The bulk modulus, maximum zone-centre phonon frequency without LO shift and volume per atom of crystals of space group P-6m2 that contain tungsten, calculated

Calculated values of bulk modulus, maximum zone-centre phonon frequency without LO shift and volume per atom follow for 17 crystals of space group P-6m2 that contain tungsten. Method: r2SCAN. Program: unnamed code.

```
crystal   bulk modulus (GPa)  max. phonon at Γ, no LO shift (cm⁻¹)  volume per atom (Å³)
W2SiB                 266.83                                   689                12.992
W2SiC                 298.20                                   612                12.549
NbCo6W                285.49                                   312                11.421
TaCo6W                291.89                                   313                11.417
TiCo6W                274.74                                   319                11.160
HfWN2                 314.63                                   607                10.954
Nb2WCN2               325.79                                   682                10.828
NbW2C3                355.46                                   714                10.765
TaW2C3                365.70                                   717                10.743
HfNb2WN4              325.86                                   643                10.726
NbW2CN2               379.89                                   695                10.450
W2MoC3                389.82                                   724                10.390
WMo2C3                376.63                                   716                10.365
W2MoN3                372.86                                   502                10.182
VW3N4                 384.50                                   587                 9.792
VW2N3                 377.63                                   565                 9.668
WN2                   376.18                                  1083                 9.516
```

Of the crystals listed, W2MoC3 has the highest bulk modulus (389.82 GPa). The lowest belongs to W2SiB (266.83 GPa). On the whole, the bulk modulus is lower where the volume per atom is larger. One exception: W2MoC3 has a larger volume per atom than WN2, 10.390 Å³ against 9.516 Å³, but a higher bulk modulus, 389.82 GPa against 376.18 GPa. Taking the 3 crystals that contain cobalt, the bulk modulus averages 284.04 GPa, against 350.71 GPa for the remainder.